## Computed transverse speed of sound, estimated Vickers hardness, density and volume per atom for crystals that contain tin

The transverse speed of sound, estimated Vickers hardness, density and volume per atom of 20 crystals that contain tin were computed with r2SCAN. VASP was used for all runs, and the table shows the results.

| crystal | transverse speed of sound (km/s) | estimated Vickers hardness (GPa) | density (g/cm³) | volume per atom (Å³) |
|---|---|---|---|---|
| GeSn (P-3m1) | 2.199 | 4.0 | 5.476 | 29.01 |
| GeSn (Pmma) | 2.463 | 5.0 | 5.506 | 28.85 |
| Si2GeSn (Fmm2) | 3.105 | 5.9 | 4.047 | 25.39 |
| Si3Sn (Fmm2) | 3.445 | 6.1 | 3.414 | 24.68 |
| Ge3Sn (P-4m2) | 2.782 | 6.3 | 5.412 | 25.82 |
| SiSn (P3m1) | 3.060 | 6.3 | 4.492 | 27.13 |
| Sn5C3 (P-43m) | 2.565 | 6.4 | 6.427 | 20.33 |
| SiSn (wurtzite) | 3.076 | 6.4 | 4.484 | 27.18 |
| Si5Sn3 (Amm2) | 3.243 | 6.5 | 4.104 | 25.11 |
| SiGe2Sn (P-4m2) | 3.100 | 7.1 | 4.883 | 24.83 |
| Si2GeSn (P-4m2) | 3.451 | 7.7 | 4.254 | 24.15 |
| Si5GeSn2 (P-42m) | 3.630 | 7.8 | 3.935 | 23.76 |
| Si3Sn (P3m1) | 3.799 | 7.8 | 3.578 | 23.55 |
| Si3Sn (Cmcm) | 3.835 | 8.0 | 3.600 | 23.41 |
| Si5Sn (P3m1) | 4.217 | 8.6 | 3.214 | 22.31 |
| Si5Ge2Sn (Amm2) | 3.902 | 8.6 | 3.749 | 22.39 |
| Si6GeSn (R3m) | 4.161 | 8.9 | 3.396 | 21.99 |
| Si6GeSn (Cm) | 4.189 | 9.0 | 3.404 | 21.94 |
| Si7Sn (Amm2) | 4.464 | 9.1 | 3.011 | 21.73 |
| SnC (P6_3mc) | 3.731 | 14.2 | 6.746 | 16.09 |

Crystals with a higher transverse speed of sound mostly have a higher estimated Vickers hardness as well. Compare Si2GeSn (Fmm2) with Sn5C3. The transverse speed of sound is 3.105 km/s for Si2GeSn (Fmm2) and 2.565 km/s for Sn5C3. The estimated Vickers hardness is 5.9 GPa for Si2GeSn (Fmm2) and 6.4 GPa for Sn5C3, so it is lower for the crystal with the higher transverse speed of sound. SnC has the highest estimated Vickers hardness in the table, 14.2 GPa. GeSn (P-3m1) has the lowest, 4.0 GPa.